Listed below are 9 crystals of space group P-42m together with their lattice parameter a and formation energy. Each value is the result of a WC calculation performed in SIESTA 5.4.2.

| crystal | a (Å) | formation energy (eV/atom) |
|---|---|---|
| Zr2HfTiO8 | 5.059 | -3.6216 |
| Cu2AuAsS4 | 5.456 | -0.0621 |
| Li2AuAsS4 | 5.518 | -0.4764 |
| Ag2AuAsS4 | 5.613 | 0.0423 |
| Zn2CdP2 | 5.733 | 0.1023 |
| MgZn2CdSe4 | 5.840 | -0.7460 |
| Mg2ZnCdSe4 | 5.966 | -0.9187 |
| Zr2HfTiS8 | 6.193 | -1.5083 |
| Zr2HfTiSe8 | 6.540 | -1.0839 |

The lattice parameter a ranges from 5.059 Å for Zr2HfTiO8 to 6.540 Å for Zr2HfTiSe8. For the crystals listed, the formation energy gives no reliable indication of the lattice parameter a. Among the crystals in the table, 3 contain selenium. Their mean lattice parameter a is 6.115 Å, while that of the rest is 5.595 Å. Calculations of this kind do not establish whether all of these crystals can be synthesised, and some of them exist only on paper.